### Calculated volume per atom, maximum zone-centre phonon frequency without LO shift and minimum optical phonon frequency for crystals of two elements

The table below gives the volume per atom, maximum zone-centre phonon frequency without LO shift and minimum optical phonon frequency for 7 crystals of two elements. All numbers come from PET-OMat-S calculations run in UPET 0.3.1.

| crystal | volume per atom (Å³) | max. phonon at Γ, no LO shift (cm⁻¹) | min. optical phonon at Γ (cm⁻¹) |
|---|---|---|---|
| In2Sn (antifluorite) | 32.13 | 111.23 | 81.25 |
| Nb4Sn3 (I4/mmm) | 19.92 | 211.43 | 67.29 |
| Sn6C5 (C2/m) | 15.55 | 466.79 | 74.32 |
| Pt5Ir4 (I4/mmm) | 15.09 | 164.51 | 93.51 |
| Ni3Pd2 (C2/m) | 12.72 | 248.15 | 104.40 |
| MnCu5 (Cmmm) | 12.20 | 246.83 | 144.98 |
| Fe2Ni (Cmcm) | 11.45 | 293.58 | 150.70 |

Most crystals with a higher minimum optical phonon frequency show a smaller volume per atom. This does not have to hold for every pair. The trend does not hold for In2Sn and Nb4Sn3. In2Sn has a minimum optical phonon frequency of 81.25 cm⁻¹, while Nb4Sn3 has 67.29 cm⁻¹. However, In2Sn has a volume per atom of 32.13 Å³, which is larger than the 19.92 Å³ of Nb4Sn3. The mean volume per atom differs between two groups. It is 22.53 Å³ for the 3 crystals that contain tin. It is 12.87 Å³ for the others. The volume per atom ranges from 11.45 Å³ for Fe2Ni to 32.13 Å³ for In2Sn.